# Data for crystals that contain hafnium: calculated band gaps

We calculated the band gaps of 9 crystals that contain hafnium with HSE06@PBE. The calculations were run in GPAW 26.7.0, and the results are collected in the table below. All structures were first relaxed with PBE. Only then were the listed properties calculated, with a different method. The mean atomic mass is given from the formula of each crystal. No calculation of the structure enters it.

```
crystal             mean atomic mass (u)  band gap (eV)
Li2HfWSe6 (R3)                        85           0.85
Hf2SeSF4 (P4/mmm)                     68           2.19
ZrHfSn2O6 (P4/mmm)                    60           2.77
HfSnO4 (Cmmm)                         60           3.92
Hf2GeSnO8 (I-4m2)                     56           4.79
HfSi2SnO8 (I-4m2)                     40           4.40
HfSi2GeN4O2 (P1)                      40           5.11
HfSi2GeO8 (I-4m2)                     36           2.86
HfSi3O8 (Cmmm)                        33           5.38
```

The largest band gap in the table belongs to HfSi3O8 (5.38 eV). The smallest band gap belongs to Li2HfWSe6 (0.85 eV). Broadly, the band gap moves against the mean atomic mass: a higher mean atomic mass mostly goes with a smaller band gap.

One exception is Hf2GeSnO8. Its mean atomic mass is higher than that of HfSi2GeO8 (56 u against 36 u), yet its band gap is larger (4.79 eV against 2.86 eV). For the 4 crystals that contain silicon, the mean band gap comes to 4.44 eV. The remaining crystals give a mean of 2.90 eV.